# Poisson's ratio, Fermi velocity and elastic constant C44 of crystals that contain gold

The Poisson's ratio, Fermi velocity and elastic constant C44 in the following table were computed in SIESTA with WC, for 8 crystals that contain gold.

```
crystal	structure	Poisson's ratio	mean Fermi velocity (×10⁵ m/s)	C44 (GPa)
Fe3Au	Cu3Au type	0.37	3.4	101.40
MnAu	CsCl type	0.36	7.0	76.94
CuAu3	Cu3Au type	0.39	9.4	70.73
AgAu3	Cu3Au type	0.40	10.5	65.27
Ag3Au	Cu3Au type	0.38	11.1	59.63
NiAu3	Cu3Au type	0.42	4.5	58.48
Al2Au	antifluorite	0.34	11.1	49.37
Ga2Au	antifluorite	0.41	11.6	22.85
```

The lowest Fermi velocity belongs to Fe3Au, at 3.4 ×10⁵ m/s. The highest belongs to Ga2Au, at 11.6 ×10⁵ m/s. There is a general tendency for the Fermi velocity to fall as the elastic constant C44 rises, though not in every case. Compare CuAu3 and NiAu3: the elastic constant C44 is higher for CuAu3 (70.73 GPa, against 58.48 GPa), but the Fermi velocity is higher (9.4 ×10⁵ m/s, against 4.5 ×10⁵ m/s).